**Mean nearest-neighbour distance, bulk modulus, maximum zone-centre phonon frequency without LO shift and elastic constant C13 in a set of crystals of three elements**

This table gathers calculated mean nearest-neighbour distance, bulk modulus, maximum zone-centre phonon frequency without LO shift and elastic constant C13 for 13 crystals of three elements. The calculations were done in MACE with MACE-MPA-0.

```
crystal	structure	mean nearest-neighbour distance (Å)	bulk modulus (GPa)	max. phonon at Γ, no LO shift (cm⁻¹)	C13 (GPa)
Mg4As2Se	P4/mmm	2.6871	50.2	255.4	25
MnSnSe3	R3	2.6668	31.6	192.1	14
Ni2SbAs	P-6m2	2.4972	117.9	260.4	74
CoNiCu2	P4mm	2.4859	159.0	248.9	125
MnFe2Ni	P4/mmm	2.4849	157.6	263.7	115
CoW4P	P4/mcc	2.4646	275.5	271.9	201
Ni2SeS	R-3m	2.3852	111.8	209.5	88
GaAuS2	R-3m	2.3632	76.3	408.2	53
Fe3Ru3S8	R-3m	2.1886	109.7	328.4	108
Ta4CN3	P-3m1	2.1866	341.8	526.4	289
ScInO3	R3c	2.0953	161.8	605.9	104
CdCu2O3	P3m1	2.0227	108.8	521.1	84
Al3InO6	R-3	1.9102	206.2	735.2	111
```

On the whole, the bulk modulus goes up with the elastic constant C13: where the elastic constant C13 is higher, the bulk modulus tends to be higher too. CoNiCu2 and Al3InO6 go against this. Although CoNiCu2 has the higher elastic constant C13 of the two, 125 GPa against 111 GPa, its bulk modulus is lower, 159.0 GPa against 206.2 GPa. We find a further case in MnFe2Ni and ScInO3. With 115 GPa, the elastic constant C13 of MnFe2Ni is higher than the 104 GPa of ScInO3, yet the bulk modulus of MnFe2Ni, 157.6 GPa, is lower than that of ScInO3, 161.8 GPa. Among the crystals that contain selenium, 3 in all, the mean bulk modulus is 64.5 GPa, while the remaining crystals average 171.5 GPa.